### Crystals that contain boron: formation energy, static permittivity, volume per atom and band gap

The table below lists the formation energy, static permittivity, volume per atom and band gap of 6 crystals that contain boron. All values were calculated with PBEsol in Quantum ESPRESSO.

```
crystal           formation energy (eV/atom)  static relative permittivity  volume per atom (Å³)  band gap (eV)
AlBN2 (C2)                             -1.16                         20.58                  8.91            2.6
ScBO3 (R-3c)                           -3.11                         14.56                  9.94            4.3
GaBN2 (R3m)                            -0.60                         11.01                  8.57            2.8
AlGa2BN4 (P-42m)                       -0.82                         10.39                  9.59            2.9
AlB3N4 (Amm2)                          -1.10                          8.51                  7.02            3.1
BC2N (P222_1)                          -0.25                          6.67                  5.83            2.0
```

I found that a larger volume per atom usually went together with a higher static permittivity. An exception to this was ScBO3: its volume per atom (9.94 Å³) was larger than that of AlBN2 (8.91 Å³), but its static permittivity (14.56) was lower than that of AlBN2 (20.58). Of all the crystals in the table, AlBN2 had the highest static permittivity (20.58), and BC2N had the lowest static permittivity (6.67).